Data for crystals of space group P4mm: calculated formation energy, volume per atom and density

We calculated the formation energy, volume per atom and density of 9 crystals of space group P4mm with LDA. The calculations were run in CP2K 2026.2, and the results are collected in the table below. The mean atomic mass is given from the formula of each crystal. No calculation of the structure enters it.

```
crystal      formation energy (eV/atom)  volume per atom (Å³)  mean atomic mass (u)  density (g/cm³)
ScInPI                            -0.72                28.585                  79.4            4.613
Y2ScGaN4                          -1.65                12.286                  43.6            5.888
ZnCu3O4                           -0.73                11.097                  40.0            5.986
ZnSn3O4                           -1.32                16.525                  60.7            6.098
AlIn4Sb4P                          0.11                25.932                 100.4            6.431
In2SbP                             0.09                24.355                  95.6            6.518
Cd8Te2Se3S3                       -0.42                22.476                  93.0            6.869
ZrTiPb2O6                         -2.65                13.010                  64.9            8.290
PbTiO3                            -2.59                12.123                  60.6            8.302
```

The highest formation energy in the table belongs to AlIn4Sb4P (0.11 eV/atom). The lowest formation energy belongs to ZrTiPb2O6 (-2.65 eV/atom). As a rule, crystals with a higher formation energy also have a higher mean atomic mass, though the tendency is not strict. Compare ZnCu3O4 with ZrTiPb2O6: the formation energy of ZnCu3O4 is higher (-0.73 eV/atom against -2.65 eV/atom), while its mean atomic mass is lower (40.0 u against 64.9 u). This runs against the tendency. Although the formation energy of ScInPI (-0.72 eV/atom) is close to that of ZnCu3O4 (-0.73 eV/atom), their mean atomic masses are well apart, at 79.4 u and 40.0 u. For the 3 crystals that contain indium, the mean formation energy comes to -0.17 eV/atom. The remaining crystals give a mean of -1.56 eV/atom. LDA usually gives volumes slightly smaller than measured, and so densities slightly too high.